Calculated density, effective electron mass, mean nearest-neighbour distance and effective hole mass for crystals that contain aluminium

For 8 crystals that contain aluminium, the density, effective electron mass, mean nearest-neighbour distance and effective hole mass were calculated with PBE in VASP 6.6.1 and collected in the table below.

```
crystal    structure  density (g/cm³)  electron mass (mₑ)  mean nearest-neighbour distance (Å)  hole mass (mₑ)
AlB3N4          P3m1             3.37                0.72                               1.5903            0.99
LuTa2AlO8         P2             8.31                2.65                               1.9491            1.93
Li2ScAlO4      P-3m1             2.72                0.47                               1.8388            1.09
LuAlGa2S6         R3             4.47                0.39                               2.4165            1.19
AlInS3          R-3c             3.99                0.11                               2.4385            0.29
AlGa3As3P       Amm2             4.45                0.05                               2.4366            0.13
AlGa7N8           Cm             5.60                0.18                               1.9464            0.44
Al3InSb4        Pmm2             4.48                0.05                               2.7156            0.12
```

The effective hole mass ranged from 0.12 mₑ for Al3InSb4 to 1.93 mₑ for LuTa2AlO8. The crystals with the larger effective hole mass generally also had the larger effective electron mass. Compared with AlB3N4, LuAlGa2S6 had a larger effective hole mass, 1.19 mₑ against 0.99 mₑ, but a smaller effective electron mass, 0.39 mₑ against 0.72 mₑ, contrary to the tendency. With PBE, volumes usually come out slightly above measured values. The densities recorded here were therefore expected to be slightly too low.